The table below listed the maximum zone-centre phonon frequency without LO shift, Young's modulus and Poisson's ratio of 15 crystals of space group Pm that contain oxygen, all calculated with SevenNet-l3i5 in SevenNet.

| crystal | max. phonon at Γ, no LO shift (cm⁻¹) | Young's modulus (GPa) | Poisson's ratio |
|---|---|---|---|
| ZnCdCu2O4 | 524.0 | 43.36 | 0.4305 |
| ZrHf2SnO8 | 686.6 | 155.53 | 0.3154 |
| BaCaHf2O6 | 785.1 | 103.60 | 0.3795 |
| LaLu2YO6 | 590.0 | 112.66 | 0.3595 |
| Al3BiO6 | 1082.6 | 75.09 | 0.3254 |
| Mg2ZnCdO4 | 565.5 | 97.84 | 0.3510 |
| ZrHfSn2O8 | 656.9 | 127.91 | 0.3345 |
| HfGeSn2O8 | 754.4 | 117.15 | 0.3723 |
| TiTaNb2O8 | 612.2 | 192.43 | 0.3303 |
| SiGeSn2O8 | 805.3 | 276.81 | 0.2722 |
| ZrHfGe2O8 | 841.1 | 77.98 | 0.3529 |
| Na2TaNbO6 | 852.1 | 95.27 | 0.3946 |
| Si2GeSnO8 | 872.0 | 346.65 | 0.2530 |
| Ca2ZrSnO6 | 720.0 | 115.80 | 0.3334 |
| ZrNb2Pb3O9 | 610.1 | 129.25 | 0.3130 |

Crystals with a higher Poisson's ratio mostly had a lower Young's modulus, though the tendency was not strict. For HfGeSn2O8 compared with Al3BiO6, the tendency was reversed. The Poisson's ratio was 0.3723 against 0.3254, while the Young's modulus was 117.15 GPa against 75.09 GPa, so HfGeSn2O8 had the higher Poisson's ratio and still the higher Young's modulus. Taking only the 6 crystals that contain tin, we obtained a mean Poisson's ratio of 0.3135, compared with 0.3596 for all others.

It should be kept in mind that calculations like these do not show whether all of these crystals can be made. Some exist only on paper.